The values below are calculated with PBEsol in VASP and cover the lattice parameter a and minimum optical phonon frequency of 12 crystals of space group Fm-3m that contain platinum.

```
crystal     a (Å)  min. optical phonon at Γ (cm⁻¹)
CoPt7      7.7563                            76.61
K2PtH6     8.0595                           112.00
Ag2PtCl6   9.2599                          -136.09
Tl2PtCl6   9.6852                            25.90
Cs2PtBr6  10.6187                            41.72
Li2PtCl6   9.3837                          -180.76
Na2PtI6   10.9230                           -71.64
MnNi6Pt    7.1274                           102.79
Cs2PtF6    8.9680                            58.87
Rb2PtH6    8.4253                            76.63
Na2PtCl6   9.4870                           -81.01
FeNi6Pt    7.1012                           109.78
```

The lattice parameter a mostly decreases as the minimum optical phonon frequency increases: a higher minimum optical phonon frequency usually comes with a smaller lattice parameter a. Compared with Ag2PtCl6, Cs2PtBr6 has a higher minimum optical phonon frequency (41.72 cm⁻¹ against -136.09 cm⁻¹) but a larger lattice parameter a (10.6187 Å against 9.2599 Å), contrary to the trend. The highest minimum optical phonon frequency belongs to K2PtH6, with 112.00 cm⁻¹. At the other end, the minimum optical phonon frequency of Li2PtCl6 is lowest, with -180.76 cm⁻¹. For the 4 crystals that contain chlorine, we find a mean minimum optical phonon frequency of -92.99 cm⁻¹. The remaining crystals average 63.34 cm⁻¹. In the phonon table, we report imaginary frequencies as negative values. Any such value means that the structure is unstable in the given form.